The table holds calculated band gaps of 6 crystals of space group Fd-3m. Method: r2SCAN. Program: GPAW 26.7.0. The structures used here come from a relaxation with LDA. That step came first. The mean atomic mass follows directly from the formula. It was not calculated.

```
crystal  mean atomic mass (u)  band gap (eV)
SiO2                     20.0           6.09
K3NaS2                   34.1           2.31
GeO2                     34.9           3.82
Co                       58.9           0.00
NaAg3S2                  68.5           1.62
TaNbC2                   74.5           0.00
```

Crystals with a larger band gap mostly have a lower mean atomic mass. Compare GeO2 and K3NaS2. For GeO2, the band gap is 3.82 eV, for K3NaS2 it is 2.31 eV. So the band gap of GeO2 is larger. But the mean atomic mass of GeO2, 34.9 u, is higher than that of K3NaS2, 34.1 u.